# Calculated effective electron mass and minimum direct gap for crystals of three elements

What follows is a table of effective electron mass and minimum direct gap for 9 crystals of three elements, computed with rSCAN in GPAW. Before these calculations, the structures were relaxed with rev-vdW-DF2, which is a different method from the one used for the values here.

| crystal | structure | electron mass (mₑ) | minimum direct gap (eV) |
|---|---|---|---|
| MoTeSe | P-6m2 | 0.70 | 0.6 |
| B6PN5 | R32 | 0.69 | 2.3 |
| Ge3I4Br2 | P-3m1 | 0.50 | 1.5 |
| WMoTe4 | P-6m2 | 0.48 | 1.0 |
| W3MoTe8 | P-6m2 | 0.48 | 0.9 |
| SiSnC2 | P-6m2 | 0.33 | 0.8 |
| Ge3SnS4 | Pm | 0.25 | 1.4 |
| Ge4Se3S | Pm | 0.25 | 1.2 |
| Ge3SnSe4 | Pm | 0.23 | 1.0 |

The minimum direct gap ranges from 0.6 eV for MoTeSe up to 2.3 eV for B6PN5. I could not find any clear connection between the effective electron mass and the minimum direct gap in these crystals. Among the 3 crystals that contain tellurium, the minimum direct gap averages 0.8 eV, while the other crystals average 1.4 eV. The effective electron mass is almost identical for MoTeSe and B6PN5, at 0.70 mₑ and 0.69 mₑ. Their minimum direct gap is not: 0.6 eV for MoTeSe and 2.3 eV for B6PN5.